This page collects calculated band gap, lattice parameter a and density for 6 crystals of space group F-43m that contain germanium. The calculations used LDA as implemented in GPAW.

| crystal | band gap (eV) | a (Å) | density (g/cm³) |
|---|---|---|---|
| Fe2CoGe | 0.00 | 5.58 | 9.31 |
| MnCoRhGe | 0.00 | 5.80 | 9.84 |
| MnCoIrGe | 0.00 | 5.83 | 12.67 |
| LaTiAlGeO6 | 2.59 | 7.54 | 5.92 |
| SiGeO4 | 4.14 | 7.69 | 2.41 |
| Si7GeC8 | 1.39 | 8.73 | 3.65 |

- Averaged over the 3 crystals that contain cobalt, the band gap is 0.00 eV. For the rest it is 2.71 eV.
- There is a general tendency for the density to be lower in crystals where the band gap is larger.
- The tendency does not hold for LaTiAlGeO6 and Si7GeC8. With a band gap of 2.59 eV against 1.39 eV, LaTiAlGeO6 still has a density of 5.92 g/cm³, which is higher than the 3.65 g/cm³ of Si7GeC8.